**Crystals that contain aluminium: band gaps**

Using rev-vdW-DF2 in VASP, we calculated the band gaps of 9 crystals that contain aluminium, and the results are listed below. Before these calculations, the crystal structures were relaxed with PBE+D3(BJ). Unlike the other columns, the mean atomic mass comes straight from the formula rather than from the calculations.

| crystal | mean atomic mass (u) | band gap (eV) |
|---|---|---|
| AlB5N6 (Amm2) | 13.76 | 2.297 |
| AlB3N4 (Imm2) | 14.43 | 2.420 |
| AlB5Sb6 (Amm2) | 67.63 | 0.000 |
| AlAgCl4 (C2/m) | 46.11 | 2.846 |
| Al2GaIn9Se12 (P31m) | 87.70 | 0.488 |
| Al4TeSeS2 (P3m1) | 47.33 | 0.384 |
| Al2TeSe2 (R3m) | 67.90 | 0.000 |
| AlAgTe2 (Amm2) | 97.51 | 0.000 |
| AlAuPCl (R3m) | 72.59 | 0.000 |

Crystals with a higher mean atomic mass tend to have a smaller band gap, though there are exceptions. Exceptions exist. Take Al2GaIn9Se12: its mean atomic mass, 87.70 u, is higher than that of AlB5Sb6, 67.63 u. Yet its band gap, 0.488 eV, is larger than that of AlB5Sb6, 0.000 eV. The same happens with AlAgCl4 and AlB5N6: AlAgCl4 has a higher mean atomic mass than AlB5N6 (46.11 u vs. 13.76 u) but a larger band gap (2.846 eV vs. 2.297 eV). Of the crystals listed, 3 contain tellurium. Their mean band gap is 0.128 eV, while the others have a mean of 1.342 eV.